I ran WC calculations in GPAW for 11 crystals of two elements, and the table gives the resulting mean nearest-neighbour distance and density. The mean atomic mass was derived from the formula rather than from the runs.

```
crystal,structure,mean atomic mass (u),mean nearest-neighbour distance (Å),density (g/cm³)
CaSi2,P4_132,32,2.595,2.52
ScN,P6_3/mmc,29,2.131,3.73
Si7Pb,Amm2,50,2.385,3.80
SiGe,P3m1,50,2.389,3.90
SiSn,Imm2,73,2.476,4.31
AgCl,rock salt,72,2.726,5.87
YN,rock salt,51,2.426,5.98
SnC,P3m1,65,2.176,6.83
ZnNi,P4/mmm,62,2.487,8.93
AuSn,CsCl type,158,3.026,12.28
CoW,CsCl type,121,2.575,15.34
```

There was a general tendency for a higher density to go with a higher mean atomic mass. ZnNi and SiSn did not fit this. The density of ZnNi was higher (8.93 g/cm³ against 4.31 g/cm³), but its mean atomic mass was lower, 62 u against 73 u. SiSn came out less dense than ZnNi even though its atoms were heavier. This was because they took up more room, 28.284 Å³ per atom against 11.534 Å³, and density is the mean atomic mass divided by the volume per atom. I split the table into the 4 crystals that contain silicon and the remainder. The mean density was 3.63 g/cm³ for the first group and 8.42 g/cm³ for the second.